## Distance to the site's neighbours, change in volume per atom and density of states near the Fermi level of point defects in crystals that contain molybdenum

The distance to the site's neighbours, change in volume per atom and density of states near the Fermi level shown here for 9 point defects in crystals that contain molybdenum were obtained by calculation, with PBEsol as the method and GPAW as the program.

```
crystal     crystal structure                                             defect  mean distance to neighbours (Å)  change in volume (%)  DOS within 0.4 eV of the Fermi level (states/eV per atom)
NbMo                CsCl type                                             25% Hf                           2.7801                  1.72                                                       0.96
Mo3P2C                    R32                                           16.7% Ta                           2.4050                  1.67                                                       0.38
TiMo7                    Cmmm                                           14.3% Nb                           2.7257                  1.56                                                       0.63
GaMoAs                   Fmm2  11.1% Sb, +0.8% biaxial strain in the (110) plane                           2.9250                  0.76                                                       0.28
TiAl4Ag2Mo             P4/mmm                          W-doped, cell of 32 atoms                           2.6747                  0.21                                                       0.65
WMoSi2Ge2                P4mm                                           12.5% Ga                           2.6684                  0.10                                                       0.21
NbMoC2                  P-3m1                                           11.1% Ta                           2.2526                  0.04                                                       0.58
ZrMoCS                  P-6m2                                              25% P                           2.5270                 -0.40                                                       0.47
MoC                   WC type                                           5.56% Fe                           2.1380                 -1.16                                                       0.24
```

There is a tendency here: where the change in volume per atom is larger, the distance to the site's neighbours is mostly larger as well. Mo3P2C with 16.7% Ta does not fit this tendency: its change in volume per atom is larger than that of W-doped TiAl4Ag2Mo (1.67 % against 0.21 %), yet its distance to the site's neighbours is smaller (2.4050 Å against 2.6747 Å).